**Maximum atomic spin moment and maximum gap near the Fermi level in point defects in crystals that contain silicon, calculated values**

For 13 point defects in crystals that contain silicon, the table gives the maximum atomic spin moment and maximum gap near the Fermi level as calculated with WC using GPAW 26.7.0. Structural relaxation preceded these calculations and used r2SCAN.

```
crystal    crystal structure                                      defect  max. spin moment of an atom (μB)  max. gap near the Fermi level (eV)
Si                      Cmcm                  Mo-doped, cell of 36 atoms                             1.390                               0.225
BaTiSi3O9              P-6c2           Li interstitial, cell of 29 atoms                             0.658                               3.503
SiO2                   I-42d                Si vacancy, cell of 23 atoms                             0.508                               4.660
YTaSi2O8                 I-4  Si vacancy (site 1 of 2), cell of 23 atoms                             0.430                               2.572
Cs2SiF6                Fm-3m           Cu interstitial, cell of 37 atoms                             0.259                               2.323
Al2SiO5                  P-1                  Cd-doped, cell of 32 atoms                             0.226                               4.515
Li2SiO3               Cmc2_1                  Al-doped, cell of 36 atoms                             0.223                               5.005
SiN2                    Pa-3                  Sb-doped, cell of 24 atoms                             0.196                               2.693
SiS2                   I-42d                  Bi-doped, cell of 48 atoms                             0.109                               1.650
Zr3Si3N8                  R3                  Ge-doped, cell of 28 atoms                             0.099                               0.576
CdSiAs2                I-42d                  Ge-doped, cell of 32 atoms                             0.098                               0.320
SiC                       Cm                  Sb-doped, cell of 32 atoms                             0.093                               1.093
TiSiO4                 F-43m                  Ga-doped, cell of 24 atoms                             0.046                               4.183
```

Across these crystals, the maximum gap near the Fermi level gives no clear guide to the maximum atomic spin moment. The largest maximum atomic spin moment is found for Mo-doped Si and the smallest for Ga-doped TiSiO4, with 1.390 μB and 0.046 μB.